### Crystals of space group P4/mmm that contain sulfur: Debye temperature and shear modulus

This table holds calculated Debye temperature and shear modulus of 18 crystals of space group P4/mmm that contain sulfur. Method: MACE-MPA-0, program: MACE.

| crystal | elastic Debye temperature (K) | shear modulus (GPa) |
|---|---|---|
| CaTiSO2 | 619 | 71.93 |
| TiPbSO2 | 395 | 60.11 |
| LaTiSO2 | 420 | 53.09 |
| EuSnSO2 | 364 | 52.06 |
| CaIrSO2 | 371 | 49.02 |
| BaSnSO2 | 360 | 47.79 |
| NdTiSO2 | 388 | 46.09 |
| LaNdS2 | 296 | 39.32 |
| SrMgS2 | 392 | 36.07 |
| YPbPS | 272 | 34.38 |
| CuPbS2 | 247 | 27.77 |
| BaPbSO2 | 246 | 27.34 |
| GeSnSeS | 256 | 25.71 |
| Pb2SeS | 188 | 22.85 |
| CdSnS2 | 236 | 21.59 |
| InPbS2 | 205 | 20.72 |
| In2SeS | 191 | 16.15 |
| LiInS | 186 | 9.31 |

Crystals with a higher Debye temperature mostly have a higher shear modulus as well. The trend fails for SrMgS2 against EuSnSO2. Debye temperature: 392 K and 364 K. Shear modulus: 36.07 GPa and 52.06 GPa. So SrMgS2 has the higher Debye temperature, yet its shear modulus is lower.

Not every crystal here is known to be makeable. Calculations of this kind cannot settle that, and some of these crystals exist only on paper.